For 17 crystals of space group Cmmm, we calculated the mean nearest-neighbour distance and minimum direct gap with PBEsol, using VASP. The results are collected in the table that follows.

```
crystal,mean nearest-neighbour distance (Å),minimum direct gap (eV)
BaSrZr2O6,2.22,3.324
La4NiO8,2.09,0.617
NbTlO4,2.01,1.363
LuTaO4,2.01,2.632
Sn3PbO8,2.08,0.163
GaCuCl4,2.37,0.185
Ca3ZnO4,2.30,2.960
Mg7ZnSe8,2.69,1.202
ZrHf2Pb3O9,2.18,2.382
ZrTi2SiO8,1.88,1.826
Sc4TeSeO4,2.30,1.020
YScAlN3,2.10,0.360
Zr2SiGeO8,1.88,1.266
CsAsCl4,2.61,2.172
ZrHfTi2O8,1.98,2.236
MgZn3O4,2.12,1.252
Na3TaNb2O9,2.13,2.049
```

- Knowing the mean nearest-neighbour distance of a crystal here tells us little about its minimum direct gap.
- No crystal here exceeds BaSrZr2O6 in minimum direct gap, which reaches 3.324 eV, and none falls below Sn3PbO8, at 0.163 eV.
- YScAlN3 and Na3TaNb2O9 are a near match in mean nearest-neighbour distance (2.10 Å and 2.13 Å) but not in minimum direct gap, which is 0.360 eV for YScAlN3 and 2.049 eV for Na3TaNb2O9.